### Results for films that contain lead: band gap, electron affinity and ionisation energy

This table holds band gap, electron affinity and ionisation energy for 11 films that contain lead. The values come from LDA calculations run in SIESTA. The crystal structures had been relaxed with PBEsol before these calculations.

| crystal | crystal structure | film | band gap (eV) | electron affinity (eV) | ionisation energy (eV) |
|---|---|---|---|---|---|
| Ba2PbO4(001) | I4/mmm | 13.3 Å | 1.59 | 2.26 | 3.8 |
| Pb5Te2S3(11-20) | R-3m | 8.6 Å | 1.01 | 3.75 | 4.8 |
| Sn4PbSe5(100) | I4/mmm | 8.5 Å | 0.69 | 4.03 | 4.7 |
| Pb2TeS(11-20) | R-3m | 4.4 Å | 1.43 | 3.51 | 4.9 |
| WPbS4(001) | I4_1/a | 15.5 Å | 0.70 | 5.36 | 6.1 |
| PbTe(001) | rock salt | 9.6 Å | 0.78 | 3.95 | 4.7 |
| SnPbSeS(11-20) | R3m | 4.2 Å | 1.27 | 3.51 | 4.8 |
| Pb5SeS4(11-20) | R-3m | 4.2 Å | 1.62 | 3.26 | 4.9 |
| HfPbO3(001) | Pnma | 5.8 Å | 3.53 | 2.03 | 5.6 |
| CdPb2SeS2(10-10) | P-3m1 | 3.6 Å | 0.32 | 4.25 | 4.6 |
| CsPbBr3(010) | Pnma | 9.1 Å | 3.11 | 2.77 | 5.9 |

For the electron affinity, the two ends of the table are HfPbO3(001) at 2.03 eV and WPbS4(001) at 5.36 eV. In most pairs, the crystal with the larger electron affinity has the smaller band gap. Compare WPbS4(001) with Sn4PbSe5(100). With 5.36 eV, WPbS4(001) has a larger electron affinity than Sn4PbSe5(100) (4.03 eV), and still its band gap of 0.70 eV is larger than that of Sn4PbSe5(100), which is 0.69 eV. A mean electron affinity of 3.94 eV holds for the 6 crystals that contain sulfur, compared with 3.01 eV for the others.